Crystals with the hcp structure: shortest interatomic distance, density and c/a ratio

The table gives shortest interatomic distance, density and c/a ratio for 8 crystals with the hcp structure, calculated with PBEsol in the unnamed code.

| crystal | shortest distance (Å) | density (g/cm³) | c/a |
|---|---|---|---|
| Mg | 3.17 | 1.8 | 1.638 |
| Y | 3.48 | 4.7 | 1.552 |
| Ti | 2.84 | 4.8 | 1.582 |
| Lu | 3.34 | 10.6 | 1.553 |
| Os | 2.67 | 22.7 | 1.578 |
| Co | 2.44 | 9.4 | 1.615 |
| Au | 2.86 | 19.2 | 1.678 |
| Na | 3.72 | 1.1 | 1.634 |

C/a ratio and density show no clear relation in this table. The c/a ratio is largest for Au and smallest for Y.